## Band gaps computed for crystals that contain gallium

This table lists the band gaps of 14 crystals that contain gallium, calculated with vdW-DF in SIESTA 5.4.2. Before the present calculations, each structure was relaxed with PBEsol. Mean atomic masses are included for reference. They follow from the formula of each crystal.

| crystal | structure | band gap (eV) | mean atomic mass (u) |
|---|---|---|---|
| AlGa5SbAs5 | P3m1 | 0.0 | 72.66 |
| AlGa5SbP5 | P3m1 | 0.0 | 54.35 |
| NbCr2Ga | Ama2 | 0.0 | 66.66 |
| Be4GaRe | F-43m | 0.0 | 48.66 |
| GaIn2As3 | I-4m2 | 0.0 | 87.35 |
| Sc3Ga2N5 | I4/mmm | 0.3 | 34.43 |
| AlGa3SbAs3 | Cm | 0.5 | 72.83 |
| AlGaSe3 | Cm | 0.8 | 66.72 |
| ScAlGaN3 | I4mm | 0.9 | 30.61 |
| Zn4Ga2O7 | P6_3/mmc | 1.4 | 39.46 |
| MgAlGaO4 | R3m | 3.2 | 26.43 |
| BaGaBH2O3 | P6_3/m | 3.9 | 33.48 |
| AlGaO3 | R3c | 4.1 | 28.94 |
| Al3GaO6 | R3 | 5.0 | 24.67 |

The mean band gap is 3.5 eV for the 5 crystals that contain oxygen and 0.3 eV for the rest of the table. As a tendency, the band gap is smaller for crystals whose mean atomic mass is higher. The tendency does not hold for AlGa3SbAs3 and AlGa5SbP5. Although the mean atomic mass of AlGa3SbAs3 is higher (72.83 u compared with 54.35 u), its band gap, 0.5 eV, is larger than that of AlGa5SbP5, 0.0 eV.